For 17 crystals that contain oxygen, the densities of states near the Fermi level were calculated with LDA, using FLEUR. The results are collected in the following table. The calculations started from structures that had already been relaxed with PBEsol. The mean atomic mass was not a result of the calculations. It followed directly from the formula.

| crystal | structure | DOS within 0.2 eV of the Fermi level (states/eV per atom) | mean atomic mass (u) |
|---|---|---|---|
| GaCuSn2O6 | Pmm2 | 0.179 | 46.67 |
| Ba2TiTaO6 | P4/mmm | 0.213 | 59.95 |
| BaTaO3 | cubic perovskite | 0.228 | 73.26 |
| SrNbO3 | cubic perovskite | 0.234 | 45.70 |
| BaSrW2O6 | Fm-3m | 0.312 | 68.86 |
| KBiO3 | cubic perovskite | 0.380 | 59.21 |
| La2CoO4 | I4/mmm | 0.394 | 57.25 |
| TaO2 | rutile | 0.396 | 70.98 |
| MoTeO4 | Cmmm | 0.436 | 47.92 |
| LiO | P4_2/mmc | 0.437 | 11.47 |
| IrO2 | rutile | 0.467 | 74.74 |
| TiVO4 | Cmmm | 0.496 | 27.13 |
| VRuO4 | Cmmm | 0.577 | 36.00 |
| CuAuO4 | Amm2 | 0.599 | 54.09 |
| LiAgIr2O6 | R3 | 0.621 | 59.52 |
| CuO | rock salt | 0.710 | 39.77 |
| VAuSeO | Pmm2 | 0.761 | 85.72 |

Among the crystals of the table, VAuSeO had the highest density of states near the Fermi level, at 0.761 states/eV per atom, and GaCuSn2O6 the lowest, at 0.179 states/eV per atom. Between the mean atomic mass and the density of states near the Fermi level, no clear relation could be made out for these crystals.

Crystals that contain barium, of which there were 3, had a mean density of states near the Fermi level of 0.251 states/eV per atom, compared with 0.478 states/eV per atom for all others. The crystals Ba2TiTaO6 and LiAgIr2O6 had nearly the same mean atomic mass, 59.95 u and 59.52 u, but clearly different values of the density of states near the Fermi level: 0.213 states/eV per atom and 0.621 states/eV per atom.